### Calculated volume per atom and density of crystals that contain lanthanum

The following table gives calculated values for 8 crystals that contain lanthanum: the volume per atom and density, obtained with PBEsol in Quantum ESPRESSO. The mean atomic mass is simply worked out from the formula, not obtained from the calculations.

```
crystal    structure  mean atomic mass (u)  volume per atom (Å³)  density (g/cm³)
Ba3La2S6      I4/mmm                    80                32.239            4.131
KLaTa2O6      P4/mmm                    64                12.919            8.174
La4PdO8         Cmmm                    61                13.977            7.220
La4H3N3         P2/m                    60                16.813            5.933
LaY3N4          Cmmm                    58                15.259            6.280
LaAgF4         P-6m2                    54                12.941            6.903
La2ScInO6      Fm-3m                    53                13.463            6.581
KLaHfTiO6       Pmm2                    50                12.870            6.456
```

As a tendency, a larger volume per atom goes with a lower density. A few crystals may depart from it. Compare La4PdO8 with KLaHfTiO6: the volume per atom is larger for La4PdO8 (13.977 Å³) than for KLaHfTiO6 (12.870 Å³), while the density of La4PdO8 (7.220 g/cm³) is higher than that of KLaHfTiO6 (6.456 g/cm³). This is an exception to the tendency. Although La4PdO8 has the larger volume per atom, it is the denser of the two, because its atoms are heavier on average: 61 u against 50 u for KLaHfTiO6.